The table below lists the change in volume per atom and gap between filled and empty levels of 9 point defects in crystals that contain zirconium, all calculated with r2SCAN in the unnamed code.

| crystal | crystal structure | defect | change in volume (%) | gap between filled and empty levels (eV) |
|---|---|---|---|---|
| Ba2ZrO4 | I4/mmm | S-doped, cell of 35 atoms | 4.149 | 3.305 |
| ZrTi2Pb3O9 | Cmm2 | Ta-doped, cell of 30 atoms | 0.327 | 0.000 |
| Ba2ZrHfO6 | P4/mmm | Cd-doped, cell of 40 atoms | -0.299 | 2.968 |
| BaZr2SnO6 | Pmm2 | Al-doped, cell of 40 atoms | 0.464 | 0.000 |
| ZrO2 | P2_1/c | 12.5% Lu | 1.456 | 0.000 |
| BaZrO3 | cubic perovskite | 16.7% P | 11.895 | 0.000 |
| ZrZnN2 | P3m1 | Ge-doped, cell of 36 atoms | 3.147 | 0.456 |
| Zr2HfTiO8 | I-4 | In-doped, cell of 48 atoms | 0.679 | 0.000 |
| LiZrAlPd | F-43m | Hf-doped, cell of 32 atoms | -0.252 | 0.893 |

The change in volume per atom and the gap between filled and empty levels do not appear to be connected in any evident way here. The largest change in volume per atom in the table belongs to BaZrO3 with 16.7% P, at 11.895 %, and the smallest to Cd-doped Ba2ZrHfO6, at -0.299 %.